# Computed outward shift of the neighbours, defect formation energy and maximum atomic spin moment of point defects in crystals that contain platinum

The table below lists outward shift of the neighbours, defect formation energy and maximum atomic spin moment for 7 point defects in crystals that contain platinum, all calculated with PBEsol in VASP.

| crystal | crystal structure | defect | mean outward shift of neighbours (Å) | defect formation energy (eV) | max. spin moment of an atom (μB) |
|---|---|---|---|---|---|
| Fe2Ni3Pt3 | P-4m2 | Ni-on-Fe antisite (next to 4 Ni and 8 Pt), −2% biaxial strain in the (001) plane, cell of 32 atoms | 0.00 | 0.1 | 3.00 |
| K4NiPtH4 | P4/mmm | K vacancy (5-fold site), cell of 29 atoms | 0.14 | 1.0 | 0.41 |
| Li2PtH4 | I4/mmm | H vacancy, cell of 27 atoms | 0.01 | 1.5 | 0.28 |
| FeCo6Pt | P4/mmm | Fe vacancy, cell of 31 atoms | -0.04 | 2.2 | 2.49 |
| Al6CoPt3 | P3m1 | Co-on-Al antisite (site 4 of 6), cell of 30 atoms | -0.03 | 2.4 | 1.70 |
| TiPtSn | half-Heusler | Ti vacancy, cell of 23 atoms | 0.07 | 3.9 | 0.00 |
| K2PtCl6 | Fm-3m | Pt vacancy, cell of 35 atoms | 0.05 | 7.1 | 0.42 |

For most of these crystals, a larger outward shift of the neighbours goes along with a smaller maximum atomic spin moment. Look at the Ni-on-Fe antisite in Fe2Ni3Pt3 and the Fe vacancy in FeCo6Pt to see that the rule is not strict: the Ni-on-Fe antisite in Fe2Ni3Pt3 has a larger outward shift of the neighbours (0.00 Å against -0.04 Å), but a larger maximum atomic spin moment (3.00 μB against 2.49 μB). Of all entries, the Ni-on-Fe antisite in Fe2Ni3Pt3 has the largest maximum atomic spin moment, at 3.00 μB, and the Ti vacancy in TiPtSn the smallest, at 0.00 μB.

The defect energies assume atoms are exchanged with the pure elements, and the defects carry no charge.